We calculated the effective electron mass, volume per atom and effective hole mass of 7 crystals of space group Pmmm with PBE, using VASP, and the results are listed below. The mean atomic mass does not come out of the calculations but follows from the chemical formula.

```
crystal        mean atomic mass (u)  electron mass (mₑ)  volume per atom (Å³)  hole mass (mₑ)
Sc6AlInN8                      32.7               0.268                 11.40             0.4
GeSnO4                         42.6               0.158                 11.26             1.6
HfSiO4                         45.1               0.484                 10.62             2.4
Hf4Ti2SiGeO16                  48.6               1.163                 11.23             1.9
CsGeI2Br                      107.8               0.212                 40.66             0.4
CsSnI2Cl                      108.2               0.780                 44.01             0.4
CsPbIBr2                      125.4               0.554                 46.22             0.8
```

If you compare pairs of crystals, the one with the larger volume per atom mostly has the smaller effective hole mass. An example that breaks the pattern: CsPbIBr2 (volume per atom 46.22 Å³, effective hole mass 0.8 mₑ) and Sc6AlInN8 (volume per atom 11.40 Å³, effective hole mass 0.4 mₑ). Although the volume per atom of CsPbIBr2 is larger, its effective hole mass is larger. Crystals that contain iodine (3 of them) have a mean volume per atom of 43.63 Å³, whereas the other crystals average 11.13 Å³. Sc6AlInN8 and GeSnO4 almost match in volume per atom, at 11.40 Å³ and 11.26 Å³, but differ clearly in effective hole mass, at 0.4 mₑ and 1.6 mₑ. Among these crystals, CsPbIBr2 has the largest volume per atom (46.22 Å³) and HfSiO4 the smallest (10.62 Å³).